This table holds 11 crystals of space group Pm that contain selenium. Each row gives the volume per atom and lattice parameter b, calculated with PBE+D3(BJ) in VASP.

```
crystal       volume per atom (Å³)   b (Å)
Cd3HgSe4                      28.9  4.3446
SbAsSeSI2                     28.6  3.9746
Al2In2Te3Se3                  27.0  3.9260
VPtTe2Se2                     21.9  3.7364
Mo4Te7Se                      23.7  3.4424
Ti3MoTe3Se4S                  21.6  3.3787
Ta4Se5S3                      20.7  3.3773
W3MoTe3Se4S                   21.2  3.3449
Nb2W2TeSeS6                   19.2  3.2920
Re2Sn2SeS7                    19.8  3.2639
W3MoSe4S4                     18.6  3.2160
```

- The lattice parameter b ranges from 3.2160 Å for W3MoSe4S4 to 4.3446 Å for Cd3HgSe4.
- The volume per atom and the lattice parameter b tend to rise together. A larger volume per atom usually goes with a larger lattice parameter b.
- An exception is Mo4Te7Se against VPtTe2Se2. Its volume per atom is larger (23.7 Å³ against 21.9 Å³), yet its lattice parameter b is smaller (3.4424 Å against 3.7364 Å).
- Group the crystals. Those that contain sulfur (7 of them) average 3.4068 Å in lattice parameter b. The remaining ones average 3.8624 Å.